The following table gives shear modulus, minimum optical phonon frequency and transverse speed of sound for 18 crystals of two elements, as calculated by the unnamed code at the r2SCAN level.

<table>
<tr><th>crystal</th><th>structure</th><th>shear modulus (GPa)</th><th>min. optical phonon at Γ (cm⁻¹)</th><th>transverse speed of sound (km/s)</th></tr>
<tr><td>MgB2</td><td>P6/mmm</td><td>127.32</td><td>343.2</td><td>6.9</td></tr>
<tr><td>GeO2</td><td>Pbcn</td><td>148.65</td><td>199.3</td><td>4.8</td></tr>
<tr><td>AlP</td><td>wurtzite</td><td>50.13</td><td>111.7</td><td>4.6</td></tr>
<tr><td>GaN</td><td>wurtzite</td><td>114.33</td><td>142.6</td><td>4.3</td></tr>
<tr><td>NbP</td><td>I4_1md</td><td>114.53</td><td>182.3</td><td>4.2</td></tr>
<tr><td>SnO2</td><td>Pbcn</td><td>91.48</td><td>144.4</td><td>3.6</td></tr>
<tr><td>Nb2O5</td><td>Pmmn</td><td>55.84</td><td>39.3</td><td>3.5</td></tr>
<tr><td>TiIr3</td><td>I4/mmm</td><td>185.82</td><td>104.4</td><td>3.2</td></tr>
<tr><td>Re2W3</td><td>R-3m</td><td>171.40</td><td>122.7</td><td>2.9</td></tr>
<tr><td>NiMo3</td><td>Cu3Au type</td><td>77.57</td><td>185.7</td><td>2.8</td></tr>
<tr><td>Ru2Ge3</td><td>I4/mmm</td><td>70.52</td><td>82.5</td><td>2.7</td></tr>
<tr><td>InP</td><td>wurtzite</td><td>33.84</td><td>53.9</td><td>2.7</td></tr>
<tr><td>TiZn3</td><td>Cu3Au type</td><td>46.21</td><td>146.8</td><td>2.6</td></tr>
<tr><td>AlAg</td><td>WC type</td><td>38.87</td><td>129.8</td><td>2.4</td></tr>
<tr><td>Ti3W5</td><td>R32</td><td>44.80</td><td>90.9</td><td>1.8</td></tr>
<tr><td>LaCu2</td><td>P6/mmm</td><td>16.89</td><td>118.5</td><td>1.5</td></tr>
<tr><td>Ga2Au</td><td>antifluorite</td><td>18.43</td><td>137.6</td><td>1.4</td></tr>
<tr><td>AlIn</td><td>R-3m</td><td>4.93</td><td>52.1</td><td>0.9</td></tr>
</table>

The largest value of transverse speed of sound belongs to MgB2 (6.9 km/s), the smallest to AlIn (0.9 km/s). A higher shear modulus mostly goes with a higher transverse speed of sound. Re2W3 departs from the tendency relative to AlP: shear modulus 171.40 GPa against 50.13 GPa, transverse speed of sound 2.9 km/s against 4.6 km/s. Its transverse speed of sound is thus lower although its shear modulus is higher. Another case: TiIr3 has a higher shear modulus than GaN (185.82 GPa vs. 114.33 GPa), while the transverse speed of sound of TiIr3 (3.2 km/s) is lower than that of GaN (4.3 km/s).